**Minimum direct gaps across a set of crystals that contain germanium**

For 16 crystals that contain germanium, the table gives minimum direct gaps as calculated with r2SCAN in GPAW 26.7.0. All structures come from an earlier relaxation with PBEsol, a different method. Only the formula is needed for the mean atomic mass, so this column is not a calculated result.

```json
[
  {"crystal": "GeSnS2 (Pm)", "minimum direct gap (eV)": 0.999, "mean atomic mass (u)": 63.9},
  {"crystal": "SiGe3 (P-4m2)", "minimum direct gap (eV)": 0.744, "mean atomic mass (u)": 61.5},
  {"crystal": "CsRbGe2Cl6 (P4/mmm)", "minimum direct gap (eV)": 0.742, "mean atomic mass (u)": 57.6},
  {"crystal": "SrAlGeH (P3m1)", "minimum direct gap (eV)": 1.597, "mean atomic mass (u)": 47.1},
  {"crystal": "CaGaGeH (P3m1)", "minimum direct gap (eV)": 1.418, "mean atomic mass (u)": 45.9},
  {"crystal": "GeTeO4 (Cmmm)", "minimum direct gap (eV)": 1.888, "mean atomic mass (u)": 44.0},
  {"crystal": "ZnGeN2 (R-3m)", "minimum direct gap (eV)": 1.510, "mean atomic mass (u)": 41.5},
  {"crystal": "Nb2GeO6 (R3)", "minimum direct gap (eV)": 2.378, "mean atomic mass (u)": 39.4},
  {"crystal": "Si3Ge (P-4m2)", "minimum direct gap (eV)": 0.844, "mean atomic mass (u)": 39.2},
  {"crystal": "Si3Ge (R3m)", "minimum direct gap (eV)": 1.468, "mean atomic mass (u)": 39.2},
  {"crystal": "GeO2 (P6_3/mmc)", "minimum direct gap (eV)": 3.571, "mean atomic mass (u)": 34.9},
  {"crystal": "GeO2 (rutile)", "minimum direct gap (eV)": 2.209, "mean atomic mass (u)": 34.9},
  {"crystal": "GeO2 (P6_222)", "minimum direct gap (eV)": 3.965, "mean atomic mass (u)": 34.9},
  {"crystal": "TiGeO3 (cubic perovskite)", "minimum direct gap (eV)": 2.464, "mean atomic mass (u)": 33.7},
  {"crystal": "TiGeO4 (Cmmm)", "minimum direct gap (eV)": 1.719, "mean atomic mass (u)": 30.7},
  {"crystal": "Si5GeN8 (I-4)", "minimum direct gap (eV)": 4.434, "mean atomic mass (u)": 23.2}
]
```

The minimum direct gap is largest for Si5GeN8 (4.434 eV) and smallest for CsRbGe2Cl6 (0.742 eV). On the whole, the crystals with a higher mean atomic mass are those with a smaller minimum direct gap, with some exceptions. Against the trend, the minimum direct gap of SrAlGeH (1.597 eV) is larger than that of Si3Ge (P-4m2) (0.844 eV), even though the mean atomic mass of SrAlGeH is higher, 47.1 u against 39.2 u. Likewise, GeTeO4 has a higher mean atomic mass than Si3Ge (R3m) (44.0 u vs. 39.2 u), and still the minimum direct gap of GeTeO4, 1.888 eV, is larger than that of Si3Ge (R3m), 1.468 eV. For Nb2GeO6 and Si3Ge (P-4m2), similar values of mean atomic mass, 39.4 u and 39.2 u, come with distinct values of minimum direct gap, 2.378 eV and 0.844 eV.